The data cover 8 crystals of three elements. For each one the table gives the band gap and effective electron mass. We calculated them with PBEsol, using VASP.

| crystal | band gap (eV) | electron mass (mₑ) |
|---|---|---|
| Zr3Hf3N8 (R-3m) | 0.6 | 0.247 |
| KBr2Cl (P4/mmm) | 1.5 | 0.273 |
| MgHfO3 (C2/m) | 4.3 | 1.561 |
| Mg2PI (R3m) | 1.0 | 0.178 |
| Na4PbO4 (P-1) | 1.3 | 0.368 |
| ZrCdO3 (R32) | 2.4 | 0.363 |
| CdCO3 (Pnma) | 2.1 | 0.569 |
| Mg3Te2Se (P-6m2) | 0.4 | 0.345 |

The largest effective electron mass belongs to MgHfO3 (1.561 mₑ). The smallest effective electron mass belongs to Mg2PI (0.178 mₑ). Crystals with a larger band gap mostly have a larger effective electron mass as well. There are exceptions.

Compare Mg2PI and Mg3Te2Se. Mg2PI has the larger band gap, 1.0 eV against 0.4 eV. But its effective electron mass is smaller, 0.178 mₑ against 0.345 mₑ. Mean effective electron mass: 0.715 mₑ for the 4 crystals that contain oxygen, 0.261 mₑ for the others.